# Crystals of the CsCl type: lattice parameter a and Fermi velocity

We ran PBEsol calculations in GPAW for 19 crystals of the CsCl type. The table shows the resulting lattice parameter a and Fermi velocity.

| crystal | a (Å) | mean Fermi velocity (×10⁵ m/s) |
|---|---|---|
| CdAg | 3.302 | 14.6 |
| MgIn | 3.557 | 14.4 |
| CdCu | 3.128 | 14.0 |
| GaSb | 3.535 | 12.7 |
| LiPt | 2.926 | 9.9 |
| AlPd | 3.046 | 9.9 |
| CaTl | 3.818 | 9.1 |
| MgRh | 3.089 | 5.8 |
| HfW | 3.300 | 5.1 |
| HfSb | 3.497 | 4.6 |
| YIn | 3.699 | 4.1 |
| AuW | 3.201 | 3.7 |
| HfSn | 3.499 | 3.7 |
| MgMn | 3.178 | 3.4 |
| ScCd | 3.479 | 3.3 |
| ZrAg | 3.389 | 2.9 |
| ZnFe | 2.879 | 2.9 |
| FeAg | 3.070 | 2.7 |
| CeMg | 3.757 | 0.9 |

We see no clear link between the Fermi velocity and the lattice parameter a here.